Computed distance to the site's neighbours, maximum gap near the Fermi level and change in volume per atom across aluminium-doped crystals

For 12 aluminium-doped crystals we calculated the distance to the site's neighbours, maximum gap near the Fermi level and change in volume per atom with r2SCAN+D3(BJ)-ATM in the unnamed code, and the results are in the table below.

| crystal | crystal structure | defect | mean distance to neighbours (Å) | max. gap near the Fermi level (eV) | change in volume (%) |
|---|---|---|---|---|---|
| CdCN2 | R-3m | Al-doped, cell of 64 atoms | 1.708 | 2.29 | 1.39 |
| ZnCu2SiSe4 | I-4 | Al-doped, cell of 32 atoms | 2.414 | 0.99 | 1.07 |
| In5AgSe4S4 | P-42m | Al-doped, cell of 28 atoms | 2.351 | 0.68 | -1.66 |
| Be3P2 | Ia-3 | Al-doped, cell of 40 atoms | 2.318 | 1.12 | 1.73 |
| ZnF2 | rutile | Al-doped, cell of 48 atoms | 1.829 | 4.21 | 0.28 |
| SiC | P6_3mc | Al-doped, cell of 48 atoms | 1.970 | 2.22 | 0.69 |
| In2S3 | R-3c | Al-doped, cell of 30 atoms | 2.462 | 1.23 | -2.01 |
| CdSnO3 | R-3 | Al-doped, cell of 40 atoms | 2.046 | 1.72 | -2.14 |
| SiO2 | P4_2/mnm | Al-doped, cell of 24 atoms | 1.850 | 6.62 | 1.77 |
| CdCu2SnSe4 | I-42m | Al-doped, cell of 32 atoms | 2.403 | 0.39 | -1.80 |
| Sb2AsS2 | C2/m | Al-doped, cell of 30 atoms | 2.518 | 0.34 | -0.64 |
| InAgO2 | R-3m | Al-doped, cell of 28 atoms | 1.948 | 0.90 | -4.04 |

On the whole, the distance to the site's neighbours and the maximum gap near the Fermi level move in opposite directions: a larger distance to the site's neighbours tends to come with a smaller maximum gap near the Fermi level. The trend breaks for Al-doped In2S3 and Al-doped In5AgSe4S4. Al-doped In2S3 has a distance to the site's neighbours of 2.462 Å and Al-doped In5AgSe4S4 one of 2.351 Å, yet the maximum gap near the Fermi level is 1.23 eV for Al-doped In2S3 and 0.68 eV for Al-doped In5AgSe4S4, so larger for Al-doped In2S3.